Here the calculated density of states near the Fermi level and volume per atom are shown for 11 crystals that contain germanium. The values come from PBEsol calculations carried out in GPAW. Unlike the other columns, the mean atomic mass needs no calculation, since it is fixed by the formula alone.

```
crystal              DOS within 0.2 eV of the Fermi level (states/eV per atom)  volume per atom (Å³)  mean atomic mass (u)
BeGeAs2 (P3m1)                                                            0.07                19.736                    58
Ni2Ge (P6_3/mmc)                                                          0.60                11.446                    63
Ti3Pd3Si2Ge (P-62m)                                                       0.53                14.840                    66
TiPdGe2 (Pmn2_1)                                                          0.35                15.636                    75
Ge4TeSe2S (Pmm2)                                                          0.02                22.361                    76
Ni3PtGe4 (P4/mmm)                                                         0.53                13.348                    83
HfNiSiGe (P2_1/m)                                                         0.47                16.217                    84
Ge7Pb (P3m1)                                                              0.12                24.912                    89
Pd3Ge2 (P-6m2)                                                            0.50                16.162                    93
GaGeBiSe4 (I-4m2)                                                         0.30                24.032                    95
AuGe2 (fluorite)                                                          0.52                19.943                   114
```

Across most of the table, the crystals with a higher density of states near the Fermi level are the ones with a smaller volume per atom. This does not hold for AuGe2 and TiPdGe2. Although AuGe2 has the higher density of states near the Fermi level of the two (0.52 states/eV per atom against 0.35 states/eV per atom), its volume per atom is larger, at 19.943 Å³ against 15.636 Å³. For Ni3PtGe4 the density of states near the Fermi level is 0.53 states/eV per atom, and for AuGe2 it is 0.52 states/eV per atom, which is almost the same. The volume per atom, on the other hand, is 13.348 Å³ for Ni3PtGe4 and 19.943 Å³ for AuGe2.